## Computed values of volume per atom and density for crystals of space group F-43m

This table contains 13 crystals of space group F-43m together with their volume per atom and density. None of the values were taken from elsewhere, since I calculated all of them with PET-OMAD-S in UPET.

\begin{tabular}{lrr}
\hline
crystal & volume per atom (Å³) & density (g/cm³) \\
\hline
TiGeO4 & 22.58 & 2.26 \\
ZnTeO4 & 27.12 & 2.62 \\
GaAlP2 & 20.29 & 3.25 \\
ZnWO4 & 25.77 & 3.36 \\
MgIn4CdS8 & 22.54 & 4.49 \\
GaIn4CuS8 & 20.87 & 4.83 \\
ZnIn4HgS8 & 22.08 & 5.27 \\
BaCaZrSnO6 & 13.83 & 5.80 \\
HfAl2Ru & 15.62 & 8.86 \\
TiAlRuW & 14.77 & 10.11 \\
TiTaCuRu & 14.70 & 11.11 \\
CaZrIr4 & 16.85 & 14.78 \\
Au8S & 18.93 & 15.67 \\
\hline
\end{tabular}

In general I found that a higher density goes together with a smaller volume per atom, but not in every case. An example that breaks the pattern is Au8S compared with BaCaZrSnO6. Its density (15.67 g/cm³) is higher than that of BaCaZrSnO6 (5.80 g/cm³), and still its volume per atom (18.93 Å³) is larger than the 13.83 Å³ of BaCaZrSnO6. I found that Au8S is the denser crystal even though its atoms take up more room than those of BaCaZrSnO6. This is because the mean atomic mass of Au8S is 179 u, while that of BaCaZrSnO6 is 48 u. As density is mean atomic mass over volume per atom, the heavier atoms are the reason. The volume per atom ranges from 13.83 Å³ for BaCaZrSnO6 to 27.12 Å³ for ZnTeO4. For the 3 crystals that contain zinc, I got a mean volume per atom of 24.99 Å³, compared with 18.10 Å³ for all other crystals in the table.